## A comparison of band gap, Fermi velocity, mean nearest-neighbour distance and formation energy across crystals that contain lithium

Listed below are the band gap, Fermi velocity, mean nearest-neighbour distance and formation energy of 6 crystals that contain lithium, each of them calculated at the PBEsol level with VASP.

| crystal | structure | band gap (eV) | mean Fermi velocity (×10⁵ m/s) | mean nearest-neighbour distance (Å) | formation energy (eV/atom) |
|---|---|---|---|---|---|
| Li3Zn | I4/mmm | 0.000 | 8.2 | 2.79 | -0.08 |
| Li2HfTa | Pmm2 | 0.000 | 4.6 | 2.78 | 0.37 |
| LiPdRhBi | F-43m | 0.000 | 4.2 | 2.75 | -0.29 |
| LiGaCdPt | F-43m | 0.000 | 10.9 | 2.72 | -0.50 |
| LiTiPt2 | Heusler | 0.000 | 4.9 | 2.63 | -0.80 |
| LiMoSO | R3m | 0.000 | 4.7 | 2.13 | -1.36 |

The highest formation energy in the table is found for Li2HfTa, namely 0.37 eV/atom, and the lowest for LiMoSO, namely -1.36 eV/atom. Looking across the table, the mean nearest-neighbour distance is mostly larger where the formation energy is higher, even if this does not hold for every pair of crystals. An exception can be seen in Li2HfTa compared with Li3Zn, since Li2HfTa has a higher formation energy (0.37 eV/atom as opposed to -0.08 eV/atom) but a smaller mean nearest-neighbour distance (2.78 Å as opposed to 2.79 Å).